None of the numbers in this table were measured. They are the volume per atom and density of 9 crystals of three elements, computed with SevenNet-0 in SevenNet. The mean atomic mass was not computed in the calculations but derived from the formula.

```
crystal   structure  volume per atom (Å³)  density (g/cm³)  mean atomic mass (u)
Ta3W2N5       P-6m2                  10.7           15.254                 98.06
SiGe4Sn3         R3                  25.5            5.494                 84.34
Co6PdPt      P4/mmm                  12.1           11.229                 81.89
In4AsN3        Pmm2                  18.8            6.363                 72.03
GeSn3O8       P-4m2                  13.4            5.742                 46.40
Sr3CaSi8        R32                  23.0            3.170                 43.97
Zr3SiO8        Pmmm                  10.5            5.657                 35.81
MgZn2O3       I-4m2                  12.4            4.539                 33.84
SiGeO4       Pmn2_1                   8.9            5.145                 27.45
```

As a rule of thumb, the mean atomic mass follows the density here. A crystal whose density is higher mostly has a mean atomic mass that is higher. The tendency does not hold everywhere. Compared with SiGe4Sn3, In4AsN3 has a higher density (6.363 g/cm³ against 5.494 g/cm³) but a lower mean atomic mass (72.03 u against 84.34 u). At first it may seem odd that SiGe4Sn3 is less dense than In4AsN3 while having the heavier atoms. The reason is that each atom takes up more room, 25.5 Å³ compared with 18.8 Å³, and that more than offsets the extra mass. The 4 crystals that contain silicon have a mean density of 4.867 g/cm³, while the rest average 8.625 g/cm³. No crystal here exceeds Ta3W2N5 in density, which reaches 15.254 g/cm³, and none falls below Sr3CaSi8, at 3.170 g/cm³.